**The maximum atomic spin moment and maximum gap near the Fermi level of point defects in crystals that contain aluminium from calculation**

The table lists the maximum atomic spin moment and maximum gap near the Fermi level of 6 point defects in crystals that contain aluminium. All values were calculated with HSE06 in VASP. Structures were not relaxed in this step. They had been relaxed beforehand with PBE.

| crystal | crystal structure | defect | max. spin moment of an atom (μB) | max. gap near the Fermi level (eV) |
|---|---|---|---|---|
| AlP | zinc blende | Zn-doped, cell of 54 atoms | 0.059 | 1.99 |
| Al5GaAs6 | Cm | Si-doped, cell of 36 atoms | 0.080 | 1.42 |
| ScAlN2 | P3m1 | far pair of S dopants, cell of 36 atoms | 0.179 | 3.45 |
| AlGa2As3 | P3m1 | Al vacancy, cell of 53 atoms | 0.268 | 0.63 |
| AlAs | zinc blende | Al vacancy, cell of 53 atoms | 0.304 | 1.31 |
| ScAlO3 | Cm | 25% Ti | 0.779 | 3.04 |

No clear tendency links the maximum gap near the Fermi level to the maximum atomic spin moment here. ScAlN2 (far pair of S dopants) has the largest maximum gap near the Fermi level of the table, 3.45 eV. The Al vacancy in AlGa2As3 has the smallest, 0.63 eV.